Below you'll find minimum direct gaps for 14 crystals that contain gallium. These are calculated values (HSE06@PBE, run in GPAW). Structural relaxation was done separately, with PBE, before any of these values were calculated. The mean atomic mass column comes straight from the formula, not from the calculations.

```
crystal        structure  mean atomic mass (u)  minimum direct gap (eV)
AlGa3In4As2P6         Pm                 64.44                      0.8
GaIn2N3               Cc                 56.90                      1.0
Ga2Te3                Cc                104.45                      1.4
Ga2AsP                Cm                 61.34                      1.6
GaInCd2O5       P6_3/mmc                 54.37                      1.6
Al5GaAs6            P3m1                 54.51                      1.9
Ga4InN5             Imm2                 46.37                      1.9
AlGaIn2P4           Fmm2                 56.28                      2.0
Ga5InN6               R3                 45.62                      2.3
LiGaO2              P3m1                 27.17                      2.4
GaBiO4            P3_121                 57.12                      2.4
Al2GaN3               Pm                 27.62                      4.3
Li2AlGaO4         C222_1                 21.82                      5.5
GaNO4             P3_221                 24.62                      5.8
```

There is a general tendency for the minimum direct gap to be smaller where the mean atomic mass is higher, with some exceptions. A case that breaks the pattern is GaBiO4. Its mean atomic mass is higher than that of GaInCd2O5 (57.12 u vs. 54.37 u), and still its minimum direct gap is larger, 2.4 eV against 1.6 eV for GaInCd2O5.

The mean minimum direct gap is 3.5 eV among the 5 crystals that contain oxygen and 1.9 eV among the remaining ones. The minimum direct gap ranges from 0.8 eV for AlGa3In4As2P6 up to 5.8 eV for GaNO4.